## Crystals that contain selenium: mean nearest-neighbour distance and minimum direct gap

Calculation setup: AM05, code SIESTA 5.4.2. The table gives mean nearest-neighbour distance and minimum direct gap for 10 crystals that contain selenium. Note on the mass column: it is determined by the formula and involves no calculation.

```
crystal,mean nearest-neighbour distance (Å),mean atomic mass (u),minimum direct gap (eV)
Zn3Be2Se2S3 (R3m),2.26,46.83,2.29
Ag2Se (Pn-3m),2.47,98.24,1.55
Cd6Se5S (P3m1),2.60,91.78,0.79
Na2Se (Pn-3m),2.72,41.65,1.61
Cd4Te3Se (Pmm2),2.73,113.93,0.63
CsYCdSe3 (Cmcm),2.85,95.19,2.24
Pb3SeS2 (P-3m1),3.00,127.45,0.43
Pb2SeS (P4/mmm),3.03,131.36,0.33
Pb2TeSe (R-3m),3.13,155.24,0.62
K8SeS3 (Pm-3m),3.23,40.66,2.44
```

As minimum direct gap goes up, mean atomic mass mostly goes down: entries with a larger minimum direct gap usually show a lower mean atomic mass. The tendency breaks for Zn3Be2Se2S3 and Na2Se. Although the minimum direct gap of Zn3Be2Se2S3 (2.29 eV) is larger than that of Na2Se (1.61 eV), the mean atomic mass of Zn3Be2Se2S3 (46.83 u) is higher than that of Na2Se (41.65 u). For the 3 entries that contain lead, the average minimum direct gap comes to 0.46 eV, and for the remainder to 1.65 eV.